### Formation energy, density of states near the Fermi level, density and lattice parameter a for a set of crystals of space group P6/mmm that contain silicon

We calculate the formation energy, density of states near the Fermi level, density and lattice parameter a of 7 crystals of space group P6/mmm that contain silicon with r2SCAN, using the unnamed code, and collect the values in the table below.

| crystal | formation energy (eV/atom) | DOS within 0.2 eV of the Fermi level (states/eV per atom) | density (g/cm³) | a (Å) |
|---|---|---|---|---|
| ThRu3Si2 | -0.78 | 0.54 | 10.002 | 5.6434 |
| LaIr3Si2 | -1.01 | 0.23 | 12.715 | 5.6415 |
| WSi2 | 0.42 | 0.41 | 9.674 | 4.2996 |
| BaSi2 | -0.39 | 0.58 | 4.277 | 4.1181 |
| ThSi2 | -0.63 | 0.46 | 7.815 | 4.1144 |
| SrSi2 | -0.36 | 0.55 | 3.505 | 4.0918 |
| HfSi2 | -0.13 | 0.49 | 8.036 | 4.0175 |

Crystals with a higher density tend to have a lower density of states near the Fermi level, though the relation is not strict. ThRu3Si2 and ThSi2 go against this tendency: ThRu3Si2 has the higher density (10.002 g/cm³ against 7.815 g/cm³), yet its density of states near the Fermi level is higher (0.54 states/eV per atom against 0.46 states/eV per atom). The density of states near the Fermi level is highest for BaSi2, at 0.58 states/eV per atom, and lowest for LaIr3Si2, at 0.23 states/eV per atom.